The gap between filled and empty levels, maximum shift of a host atom, defect formation energy and outward shift of the neighbours of point defects in crystals that contain sulfur

The table covers 10 point defects in crystals that contain sulfur. For each one it lists the gap between filled and empty levels, maximum shift of a host atom, defect formation energy and outward shift of the neighbours, as calculated in the unnamed plane-wave code with r2SCAN.

| crystal | crystal structure | defect | gap between filled and empty levels (eV) | max. shift of a host atom (Å) | defect formation energy (eV) | mean outward shift of neighbours (Å) |
|---|---|---|---|---|---|---|
| Cd5Se4S | Imm2 | S-on-Se antisite (site 2 of 2), cell of 30 atoms | 1.1 | 0.1 | -0.1 | -0.086 |
| KBiS2 | R-3m | S vacancy, cell of 27 atoms | 1.3 | 0.2 | 2.5 | -0.034 |
| ZnHg3Se2S2 | Pmm2 | Zn vacancy, cell of 31 atoms | 0.0 | 0.2 | 3.3 | -0.056 |
| ZrSeS | – | S vacancy, sheet, cell of 35 atoms | 0.0 | 0.4 | 3.3 | 0.419 |
| Cd4SeS3 | P3m1 | Se vacancy, cell of 31 atoms | 1.5 | 0.6 | 3.0 | -0.237 |
| In4Te5S | Cm | Te vacancy (site 3 of 3), cell of 29 atoms | 1.2 | 0.6 | 1.0 | -0.475 |
| Cd3Se2S | Cm | Se vacancy (site 3 of 4), cell of 35 atoms | 1.7 | 0.7 | 2.9 | -0.316 |
| Zn7CdS8 | P3m1 | S vacancy (site 8 of 8), cell of 47 atoms | 1.9 | 0.8 | 3.7 | -0.184 |
| Zn4TeSe2S | I-42m | Se vacancy, cell of 31 atoms | 2.0 | 0.9 | 3.8 | -0.072 |
| Hf2SeS3 | – | Hf vacancy (next to 5 S and 1 Se), sheet, cell of 35 atoms | 1.7 | 2.1 | 7.5 | -0.303 |

A larger gap between filled and empty levels usually goes with a larger maximum shift of a host atom in this table. This is a tendency, and it has exceptions. The S-on-Se antisite in Cd5Se4S and the Zn vacancy in ZnHg3Se2S2 run against this: the S-on-Se antisite in Cd5Se4S has the larger gap between filled and empty levels (1.1 eV against 0.0 eV), yet its maximum shift of a host atom is smaller (0.1 Å against 0.2 Å). Of all the crystals listed, the Hf vacancy in Hf2SeS3 has the largest maximum shift of a host atom (2.1 Å) and the S-on-Se antisite in Cd5Se4S the smallest (0.1 Å). The defect energies assume neutral defects and atoms exchanged with the pure elements.